Calculated density, shear modulus and elastic constant C44 of crystals of space group P4/mmm that contain palladium

Calculations with PET-OMat-S in UPET 0.3.1 provided the density, shear modulus and elastic constant C44 of 12 crystals of space group P4/mmm that contain palladium, which are summarized in the table below.

```json
[
  {"crystal": "Fe2PdPt", "density (g/cm³)": 12.346, "shear modulus (GPa)": 82.66, "C44 (GPa)": 103.46},
  {"crystal": "Mn5Co4Pd", "density (g/cm³)": 8.315, "shear modulus (GPa)": 78.76, "C44 (GPa)": 103.32},
  {"crystal": "Fe2CoPd5", "density (g/cm³)": 10.341, "shear modulus (GPa)": 70.06, "C44 (GPa)": 99.84},
  {"crystal": "Fe5Pd3Rh2", "density (g/cm³)": 9.833, "shear modulus (GPa)": 67.45, "C44 (GPa)": 98.27},
  {"crystal": "ZrHfPd6", "density (g/cm³)": 11.640, "shear modulus (GPa)": 75.57, "C44 (GPa)": 93.47},
  {"crystal": "MnFePd2", "density (g/cm³)": 9.329, "shear modulus (GPa)": 47.70, "C44 (GPa)": 79.54},
  {"crystal": "Mg6AuPd", "density (g/cm³)": 4.908, "shear modulus (GPa)": 18.88, "C44 (GPa)": 43.63},
  {"crystal": "Ni2PdRuSi8", "density (g/cm³)": 5.276, "shear modulus (GPa)": 30.32, "C44 (GPa)": 38.70},
  {"crystal": "Y2InPdSn4", "density (g/cm³)": 7.524, "shear modulus (GPa)": 18.87, "C44 (GPa)": 25.26},
  {"crystal": "InPd2Sn", "density (g/cm³)": 9.984, "shear modulus (GPa)": 18.10, "C44 (GPa)": 22.43},
  {"crystal": "Hg2Pd", "density (g/cm³)": 12.019, "shear modulus (GPa)": 19.93, "C44 (GPa)": 21.36},
  {"crystal": "Ba2Ca2HgPd3O8", "density (g/cm³)": 6.279, "shear modulus (GPa)": 27.98, "C44 (GPa)": 9.13}
]
```

- The highest elastic constant C44 in the table belongs to Fe2PdPt, at 103.46 GPa, and the lowest to Ba2Ca2HgPd3O8, at 9.13 GPa.
- The elastic constant C44 and the shear modulus tend to rise together: a higher elastic constant C44 usually comes with a higher shear modulus.
- An exception is found in Y2InPdSn4 and Ba2Ca2HgPd3O8. The elastic constant C44 is 25.26 GPa for Y2InPdSn4 and 9.13 GPa for Ba2Ca2HgPd3O8, so Y2InPdSn4 has the higher elastic constant C44, while its shear modulus, 18.87 GPa, is lower than that of Ba2Ca2HgPd3O8, 27.98 GPa.
- If the table is split into the 4 crystals that contain iron and the remainder, the mean elastic constant C44 is 95.28 GPa in the first group and 44.66 GPa in the second.